Crystals that contain zinc: Young's modulus, density and mean nearest-neighbour distance

The table below lists the Young's modulus, density and mean nearest-neighbour distance of 18 crystals that contain zinc, calculated with PBE in CP2K 2026.2. Unlike the other columns, the mean atomic mass follows from the formula alone and was not calculated.

```
crystal	structure	mean atomic mass (u)	Young's modulus (GPa)	density (g/cm³)	mean nearest-neighbour distance (Å)
K4MnZnTe4	I222	78.7	20	3.565	3.060
Y4MgZnSe8	F-43m	76.9	40	4.551	2.666
ZnCd2Se3	P3m1	87.9	46	5.212	2.594
Zn2Pt	antifluorite	108.6	55	10.099	2.591
ZnHgS2	R3m	82.5	57	5.823	2.424
Zn2TeS	R3m	72.6	66	4.835	2.446
ZnSe	wurtzite	72.2	69	5.035	2.490
ZrZn3	Fm-3m	71.8	71	7.213	2.780
Zn3Se2S	I-4m2	64.4	74	4.731	2.432
Zn2SeS	P-4m2	60.4	77	4.569	2.401
ZnS	wurtzite	48.7	84	3.986	2.361
ZnSe	rock salt	72.2	89	6.146	2.692
K2MgZnF6	Fm-3m	28.2	93	3.368	2.215
TiZn	CsCl type	56.6	115	6.022	2.727
Ti3Zn	Cu3Au type	52.2	136	5.326	2.845
ZnO	rock salt	40.7	160	6.587	2.173
MgZnO2	R-3m	30.4	187	5.080	2.140
HfZnO3	R3c	58.4	211	8.224	2.007
```

Across the table, mean atomic mass and Young's modulus tend to move in opposite directions: where the mean atomic mass is higher, the Young's modulus is mostly lower. For HfZnO3 and K2MgZnF6, the tendency is reversed. Although HfZnO3 has the higher mean atomic mass (58.4 u against 28.2 u), its Young's modulus of 211 GPa is higher than that of K2MgZnF6, 93 GPa. The 3 crystals that contain oxygen have a mean Young's modulus of 186 GPa, while the others average 73 GPa. Volumes from PBE tend to be slightly larger than measured ones, which makes the densities slightly too low. Calculations of this kind do not show whether all of these crystals can be made. Some of them exist only on paper.